Values of change in volume per atom, distance to the site's neighbours and maximum gap near the Fermi level calculated for tin-doped crystals

Listed below are the change in volume per atom, distance to the site's neighbours and maximum gap near the Fermi level of 10 tin-doped crystals, as calculated with HISS using the unnamed plane-wave code.

```
crystal     crystal structure                      defect  change in volume (%)  mean distance to neighbours (Å)  max. gap near the Fermi level (eV)
YAlO3                    Pnma  Sn-doped, cell of 40 atoms                 4.950                             2.13                                5.38
ZnS                    P6_3mc  Sn-doped, cell of 32 atoms                 3.309                             2.68                                1.99
TiFe4Si3               P4/mmm  Sn-doped, cell of 32 atoms                 2.763                             2.44                                1.62
BeAg2SiS4                 I-4  Sn-doped, cell of 40 atoms                 2.056                             2.37                                3.61
SiGe9                     I-4  Sn-doped, cell of 40 atoms                 1.507                             2.57                                1.14
ZnGeAs2                 I-42d  Sn-doped, cell of 32 atoms                 1.496                             2.57                                1.43
CdAg2GeTe4              I-42m  Sn-doped, cell of 32 atoms                 1.300                             2.75                                0.92
Sc2Se3                    R-3  Sn-doped, cell of 40 atoms                 0.658                             2.80                                0.97
SrAgBiSe3              P2_1/m  Sn-doped, cell of 24 atoms                -0.614                             2.88                                0.71
Pb3O4                    Pbam  Sn-doped, cell of 28 atoms                -1.353                             2.09                                2.40
```

The distance to the site's neighbours is largest for Sn-doped SrAgBiSe3 (2.88 Å) and smallest for Sn-doped Pb3O4 (2.09 Å). In general, a larger distance to the site's neighbours is accompanied by a smaller maximum gap near the Fermi level. Counter to this tendency, the maximum gap near the Fermi level of Sn-doped ZnS (1.99 eV) is larger than that of Sn-doped SiGe9 (1.14 eV), even though the distance to the site's neighbours of Sn-doped ZnS is larger (2.68 Å vs 2.57 Å).